# Point defects in crystals that contain hafnium: density of states near the Fermi level and distance to the site's neighbours

For 8 point defects in crystals that contain hafnium the table gives density of states near the Fermi level and distance to the site's neighbours. The numbers were calculated with PBEsol, run in Quantum ESPRESSO.

\begin{tabular}{lrrrr}
\hline
crystal & crystal structure & defect & DOS within 0.4 eV of the Fermi level (states/eV per atom) & mean distance to neighbours (Å) \\
\hline
HfV2 & cubic Laves & 25\% W & 1.566 & 2.96 \\
Hf6C5N & C2/m & 8.33\% Zr & 0.155 & 2.31 \\
HfB2 & P6/mmm & 25\% Pb & 0.154 & 2.62 \\
HfTiSi2 & Pmn2\_1 & 25\% Zr & 0.335 & 2.68 \\
HfTeSe & – & 14.3\% Sb, sheet & 0.214 & 2.82 \\
Hf4N3 & I4/mmm & 25\% Bi & 0.539 & 2.51 \\
HfN & rock salt & F-doped, cell of 32 atoms & 0.313 & 2.44 \\
Hf2Ti3CN4 & I4mm & 25\% Zr & 0.351 & 2.22 \\
\hline
\end{tabular}

The highest density of states near the Fermi level belongs to HfV2 with 25% W, at 1.566 states/eV per atom, and the lowest density of states near the Fermi level to HfB2 with 25% Pb, at 0.154 states/eV per atom. Plot distance to the site's neighbours against density of states near the Fermi level for this set and you get a scatter without an obvious trend.